# Crystals of three elements: shear modulus, elastic constant C44 and bulk modulus

For 19 crystals of three elements, the table gives the shear modulus, elastic constant C44 and bulk modulus as calculated in UPET at the PET-OMat-S level.

```
crystal    structure  shear modulus (GPa)  C44 (GPa)  bulk modulus (GPa)
YScN2          P-3m1               128.53        127              170.87
Mn2Ni3Ir3       P4mm               121.63        163              195.56
Ta2NbC3          P-6               120.43        122              250.98
Ti3Mo2N5        R-3m               112.05        157              294.21
TiNbAl6       P4/mmm                86.71         90              111.28
V3NiSi4           R3                78.82         80              167.89
TiAl3Co4       Im-3m                70.08        113              171.66
AlAgO2          R-3m                66.98         26              150.74
NiRuSi         P-62m                64.28        106              210.37
ZrHfO4         I-4m2                51.04         33              179.20
Ti3AlCu2      P4/mmm                43.23         77              116.87
GaAlAs2          R3m                39.63         36               63.04
Ga2InP3       P6_3mc                39.55         34               67.19
Zn3SeS2         P3m1                31.51         27               63.84
LiNbO3           R-3                31.26         16               79.45
Ni2AgSn      Heusler                26.83         70              133.36
NaCuS         P4/nmm                25.92         27               49.77
BaZn2Ga2      P4/nmm                25.04         30               42.90
Cd4SnSe5        R-3m                24.74         26               55.64
```

- The shear modulus and the elastic constant C44 tend to rise together: a higher shear modulus usually comes with a higher elastic constant C44.
- The tendency does not hold for AlAgO2 and Ni2AgSn. Although AlAgO2 has a higher shear modulus (66.98 GPa against 26.83 GPa), its elastic constant C44 of 26 GPa is lower than the 70 GPa of Ni2AgSn.
- Of all entries, Mn2Ni3Ir3 has the highest elastic constant C44 (163 GPa) and LiNbO3 the lowest elastic constant C44 (16 GPa).